Crystals of three elements: net spin moment per atom and degree of spin polarisation near the Fermi level

The net spin moment per atom and degree of spin polarisation near the Fermi level given here for 10 crystals of three elements are calculated values (LDA, Quantum ESPRESSO 7.5). All crystal structures were relaxed beforehand with rev-vdW-DF2.

| crystal | structure | net moment per atom (μB) | degree of spin polarisation (%) |
|---|---|---|---|
| VTeSe | P-6m2 | 0.16 | 16.8 |
| CrFeI4 | Cm | 1.31 | 19.0 |
| NbMnSe4 | P-6m2 | 0.20 | 22.4 |
| Co2NF | R3m | 0.45 | 32.0 |
| CrPtSe4 | P2/m | 0.42 | 37.0 |
| CrFeCl4 | Cm | 1.31 | 43.2 |
| MoBiF | P-6m2 | 0.35 | 50.2 |
| ZrTiCl6 | P-31m | 0.07 | 78.0 |
| LiFeH4 | Cmmm | 0.29 | 84.4 |
| CrRuCl6 | R3 | 0.25 | 92.1 |

The highest degree of spin polarisation near the Fermi level in the table is found for CrRuCl6, with 92.1 %. The lowest degree of spin polarisation near the Fermi level is that of VTeSe, with 16.8 %. The data give no indication of a systematic dependence of the net spin moment per atom on the degree of spin polarisation near the Fermi level.